**Computed values: band gaps of crystals that contain aluminium**

The table covers 18 crystals that contain aluminium. Its columns give the band gaps, computed with RPBE in GPAW 26.7.0. The geometries come from an earlier relaxation with PBE. Unlike the other values, the mean atomic mass is simply worked out from the formula.

| crystal | structure | mean atomic mass (u) | band gap (eV) |
|---|---|---|---|
| AlB5N6 | P31m | 14 | 5.23 |
| Al5BN6 | P3m1 | 19 | 4.02 |
| ScAlN2 | I4_1/amd | 25 | 1.03 |
| AlGaO3 | R3c | 29 | 3.71 |
| AlGa5N6 | P31m | 38 | 2.22 |
| TiAl2PbO6 | P4/mmm | 41 | 0.55 |
| AlIn2Cu3O6 | C2/m | 45 | 0.68 |
| La2AlFeO6 | P4/mmm | 46 | 0.00 |
| Al4Ni3Rh | Im-3m | 48 | 0.00 |
| Al4Co3Rh | Im-3m | 48 | 0.00 |
| LaAl2BiO6 | I-42m | 50 | 2.58 |
| Al2SbP | Ima2 | 52 | 0.37 |
| Al2SbP | F-43m | 52 | 0.40 |
| Al3GaSbAs2P | Amm2 | 57 | 0.76 |
| Al4CoAgRu2 | R-3m | 60 | 0.00 |
| AlCoAg | I4mm | 65 | 0.00 |
| HfAl | WC type | 103 | 0.00 |
| AlPtW6 | Pm-3 | 166 | 0.00 |

Crystals with a larger band gap tend to have a lower mean atomic mass. The rule is not strict. Al3GaSbAs2P is an exception. Its band gap is larger than that of La2AlFeO6 (0.76 eV against 0.00 eV). Yet its mean atomic mass is higher: 57 u against 46 u. The same happens with LaAl2BiO6 and TiAl2PbO6. Of the two, LaAl2BiO6 has the larger band gap: 2.58 eV as against 0.55 eV. But the mean atomic mass of LaAl2BiO6 is higher than that of TiAl2PbO6, at 50 u as against 41 u. 4 crystals in the table contain nitrogen. Their mean band gap is 3.12 eV. The rest average 0.65 eV.